### Calculated density, volume per atom and band gap of crystals of three elements

Calculations with the unnamed code at the HISS+SOC level furnish the density, volume per atom and band gap of the 12 crystals of three elements collected in the following table.

| crystal | structure | density (g/cm³) | volume per atom (Å³) | band gap (eV) |
|---|---|---|---|---|
| GeSn3O8 | Cmmm | 6.970 | 11.1 | 4.42 |
| PdRuO2 | R-3m | 8.517 | 11.7 | 0.00 |
| PdRhO2 | R-3m | 8.483 | 11.8 | 0.00 |
| ZrV2C | Cmcm | 6.747 | 12.6 | 0.00 |
| TaAlN | P4/nmm | 9.303 | 13.2 | 0.00 |
| CaCdF4 | P4/mmm | 4.770 | 13.3 | 7.52 |
| Ca3CdF8 | Pm-3m | 3.981 | 13.4 | 8.45 |
| Zr4Si3Ge5 | Cm | 6.484 | 17.3 | 0.00 |
| Ga5As4P | Imm2 | 5.148 | 21.9 | 2.02 |
| Mg5ZnTe6 | P-31m | 5.129 | 25.7 | 0.52 |
| In5As4P | Imm2 | 5.506 | 27.3 | 0.88 |
| GaInTe2 | I4/mcm | 5.956 | 30.6 | 0.28 |

On the whole, crystals with a larger band gap have a lower density, though the tendency is not without exceptions. Compare GeSn3O8 with Mg5ZnTe6: the band gap is larger for GeSn3O8 (4.42 eV, against 0.52 eV), whereas the density is higher (6.970 g/cm³, against 5.129 g/cm³).